Worked example with strontium-doped crystals that contain oxygen and their distance to the site's neighbours and gap between filled and empty levels

Each row of the table below is one of 11 strontium-doped crystals that contain oxygen. The columns give the distance to the site's neighbours and gap between filled and empty levels, which we calculated with PBEsol in the unnamed plane-wave code.

| crystal | crystal structure | defect | mean distance to neighbours (Å) | gap between filled and empty levels (eV) |
|---|---|---|---|---|
| ZrO2 | P2_1/c | Sr-doped, cell of 24 atoms | 2.4419 | 0.043 |
| CaAl2O4 | P2_1/m | Sr-doped, cell of 28 atoms | 2.4831 | 5.004 |
| K3TaO8 | I-42m | Sr-doped, cell of 24 atoms | 2.5080 | 0.000 |
| CaHf2PbO6 | Imm2 | Sr-doped, cell of 40 atoms | 2.5364 | 3.288 |
| La3NbO7 | Pnma | Sr-doped, cell of 44 atoms | 2.5537 | 0.000 |
| LaN3O6 | R3m | Sr-doped, cell of 50 atoms | 2.6465 | 0.000 |
| LiLa2FeO6 | R-3 | Sr-doped, cell of 40 atoms | 2.6565 | 0.000 |
| ZrTi2Pb3O9 | Pm | Sr-doped, cell of 30 atoms | 2.6680 | 2.184 |
| KLiTaNbO6 | R3 | Sr-doped, cell of 40 atoms | 2.7491 | 0.000 |
| BaCaTi2O6 | Amm2 | Sr-doped, cell of 40 atoms | 2.7759 | 2.153 |
| Ba2ZrTiO6 | Amm2 | Sr-doped, cell of 40 atoms | 2.8748 | 2.782 |

Among the crystals, 3 contain calcium. Their mean gap between filled and empty levels was 3.482 eV, while the others had a mean gap between filled and empty levels of 0.626 eV. We looked for a trend between the gap between filled and empty levels and the distance to the site's neighbours and did not find one in this table.